The calculated maximum zone-centre phonon frequency without LO shift, volume per atom and density of a set of crystals of four elements

Here are 6 crystals of four elements, each with its maximum zone-centre phonon frequency without LO shift, volume per atom and density as calculated using MACE-MPA-0 in MACE.

```
crystal     structure  max. phonon at Γ, no LO shift (cm⁻¹)  volume per atom (Å³)  density (g/cm³)
Ba2Ti2SO5        Pmm2                                719.64                  15.5            5.163
NaLiCu2O4         P-1                                625.02                  11.1            4.141
Ba3SrCl4O2         Cm                                419.61                  29.6            3.778
TiAlNiRh         P4mm                                341.92                  13.5            7.262
Hf3TaNbMn         R3m                                262.05                  19.1           12.543
TiCuRuW          P4mm                                224.06                  14.3           11.471
```

A higher maximum zone-centre phonon frequency without LO shift tends to go with a lower density in this table. The comparison of Ba2Ti2SO5 with Ba3SrCl4O2 goes against the trend. With 719.64 cm⁻¹ to 419.61 cm⁻¹, Ba2Ti2SO5 has the higher maximum zone-centre phonon frequency without LO shift, but with 5.163 g/cm³ to 3.778 g/cm³, its density is the higher of the two.